Density, volume per atom, lattice parameter c and density of states near the Fermi level across crystals of space group P-3m1 that contain nitrogen

What follows is a table of 7 crystals of space group P-3m1 that contain nitrogen. The density, volume per atom, lattice parameter c and density of states near the Fermi level in it were calculated at the PBE+rVV10L level with VASP 6.6.1.

| crystal | density (g/cm³) | volume per atom (Å³) | c (Å) | DOS within 0.2 eV of the Fermi level (states/eV per atom) |
|---|---|---|---|---|
| Zr2TiN3 | 6.712 | 11.230 | 7.7306 | 0.4 |
| Zr2MoN3 | 7.805 | 11.362 | 7.6295 | 0.5 |
| Zr2HfN3 | 9.368 | 11.905 | 7.9235 | 0.3 |
| HfMo2N3 | 10.771 | 10.597 | 7.6614 | 0.5 |
| HfRu2N3 | 11.432 | 10.232 | 6.6842 | 0.6 |
| Hf2CrN3 | 11.769 | 10.605 | 7.3564 | 0.3 |
| WMoN2 | 12.650 | 10.101 | 5.7437 | 0.5 |

Looking down the columns, crystals with a larger volume per atom usually also show a larger lattice parameter c. Zr2MoN3 and Zr2TiN3 go against the trend. The volume per atom is larger for Zr2MoN3 (11.362 Å³ versus 11.230 Å³), but the lattice parameter c of Zr2MoN3 (7.6295 Å) is smaller than that of Zr2TiN3 (7.7306 Å). The volume per atom ranges from 10.101 Å³ for WMoN2 up to 11.905 Å³ for Zr2HfN3.